Elastic constant C13 and minimum optical phonon frequency of crystals that contain zinc

For 9 crystals that contain zinc I give here the elastic constant C13 and minimum optical phonon frequency. The values come from my own calculations with SevenNet-l3i5, run in SevenNet.

```
crystal	C13 (GPa)	min. optical phonon at Γ (cm⁻¹)
Zn3Te2S (I-4m2)	44.1	50.89
LaZn3Si2 (P6/mmm)	58.1	55.61
ScZn2AuPd4 (R-3m)	96.8	30.23
Ho2ZnPd (P4/mmm)	65.2	59.60
MgZn2CdSe4 (P3m1)	32.5	32.02
Mg2ZnCdSe4 (P4/mmm)	45.7	-81.69
ZnCdCu2O4 (P4/mmm)	130.8	94.96
LaZn2B (P6_222)	37.6	-30.34
ZnCdSn2O4 (P4/mmm)	105.8	-311.04
```

Of the crystals listed, ZnCdCu2O4 has the highest minimum optical phonon frequency, 94.96 cm⁻¹, and ZnCdSn2O4 the lowest, −311.04 cm⁻¹. The elastic constant C13 does not follow the minimum optical phonon frequency in any clear way here.

The phonon frequencies below follow the usual convention: an imaginary frequency is printed as a negative number. A single negative value is enough to show that this form of the structure is not stable. Whether all of these crystals can actually be made is not something such calculations reveal, and some exist only on paper.